### Calculated Debye temperature, bulk modulus, mean nearest-neighbour distance and density of crystals that contain tungsten

The table lists the Debye temperature, bulk modulus, mean nearest-neighbour distance and density of 9 crystals that contain tungsten, calculated with EAM in LAMMPS.

```
crystal           elastic Debye temperature (K)  bulk modulus (GPa)  mean nearest-neighbour distance (Å)  density (g/cm³)
Ta2CoW (Heusler)                         245.78              168.46                               2.7472           15.728
TaW (Imma)                               314.05              240.68                               2.7647           17.991
Ta2W2Mo (Fmm2)                           330.39              249.86                               2.7501           16.534
TaW7 (Pm-3)                              354.61              277.90                               2.6265           18.310
AlW7 (P2/m)                              354.78              246.73                               2.7221           16.856
TaW6 (C2/m)                              360.09              288.48                               2.7391           18.923
TaW3Mo2 (Amm2)                           373.88              276.01                               2.7440           15.883
WMo (CsCl type)                          405.49              295.42                               2.7437           14.611
WMo (Cmme)                               409.63              290.20                               2.7365           14.721
```

Across the table, the Debye temperature ranged from 245.78 K for Ta2CoW to 409.63 K for WMo (Cmme). The Debye temperature mostly rose with the bulk modulus across the table.

Against this, Ta2W2Mo had a higher bulk modulus than AlW7 (249.86 GPa and 246.73 GPa), while its Debye temperature was lower (330.39 K and 354.78 K). Averaged over the 6 crystals that contain tantalum, the Debye temperature was 329.80 K, against 389.97 K for the rest.